Fluorine-doped crystals: change in volume per atom, substitution energy and distance to the site's neighbours

For 7 fluorine-doped crystals I calculated the change in volume per atom, substitution energy and distance to the site's neighbours with SevenNet-0+D3(BJ), using SevenNet, and collected the results in the table below.

| crystal | crystal structure | defect | change in volume (%) | substitution energy (eV) | mean distance to neighbours (Å) |
|---|---|---|---|---|---|
| NaLiNb2O6 | R3 | F-doped, cell of 40 atoms | 0.283 | -0.8 | 2.24 |
| La2O3 | P-3m1 | F-doped, cell of 30 atoms | 0.468 | -0.2 | 2.50 |
| TaNbO5 | Pm | F-doped, cell of 28 atoms | 0.501 | -0.6 | 2.05 |
| TiO2 | P4_2/mnm | F-doped, −1.2% biaxial strain in the (001) plane, cell of 24 atoms | 0.725 | -0.5 | 2.12 |
| La5YO9 | Cm | F-doped, cell of 30 atoms | 0.838 | -0.2 | 2.48 |
| HfSn3O8 | C2/m | F-doped, cell of 24 atoms | 2.236 | 0.5 | 2.20 |
| Ba3Sr3P4O16 | C2/m | F-doped, cell of 26 atoms | 3.140 | 2.0 | 2.40 |

Of all the entries, F-doped NaLiNb2O6 has the lowest substitution energy (-0.8 eV), while F-doped Ba3Sr3P4O16 has the highest (2.0 eV). Looking down the columns, crystals with a larger change in volume per atom usually also show a higher substitution energy. F-doped TiO2 and F-doped La2O3 go against the trend. The change in volume per atom is larger for F-doped TiO2 (0.725 % versus 0.468 %), but the substitution energy of F-doped TiO2 (-0.5 eV) is lower than that of F-doped La2O3 (-0.2 eV).

Note on conventions: neutral defects only, and energies relative to the pure elements as the source or sink of atoms.